### Calculated change in volume per atom and maximum atomic spin moment of point defects in crystals that contain chlorine

Listed here are change in volume per atom and maximum atomic spin moment for 10 point defects in crystals that contain chlorine. The values were obtained from calculations with r2SCAN+D3(BJ) in VASP 6.6.1.

```
crystal	crystal structure	defect	change in volume (%)	max. spin moment of an atom (μB)
ZrNCl	R-3m	S-doped, cell of 24 atoms	-0.2	0.2
MgZnCl4	P-4m2	3.12% Se	0.6	0.5
BiSCl	Pnma	12.5% Sb	4.4	0.2
ZrCl4	P2/c	Se-doped, cell of 30 atoms	1.1	0.5
AlClO	Pmmn	P-doped, cell of 24 atoms	5.7	0.3
ScCl3	R-3	25% Zr	-0.3	0.5
BeCl2	Ibam	O-doped, cell of 30 atoms	-1.0	0.7
NbCl3O	P-42_1m	25% N	0.1	0.7
TiCl3	R-3	25% Sn	12.4	0.9
ZnCd2Cl6	P-3m1	25% Ga	-0.7	0.4
```

At the top of the range in change in volume per atom stands TiCl3 with 25% Sn with 12.4 %. At the bottom stands O-doped BeCl2 with −1.0 %. Within this set, the maximum atomic spin moment and the change in volume per atom vary without a clear connection.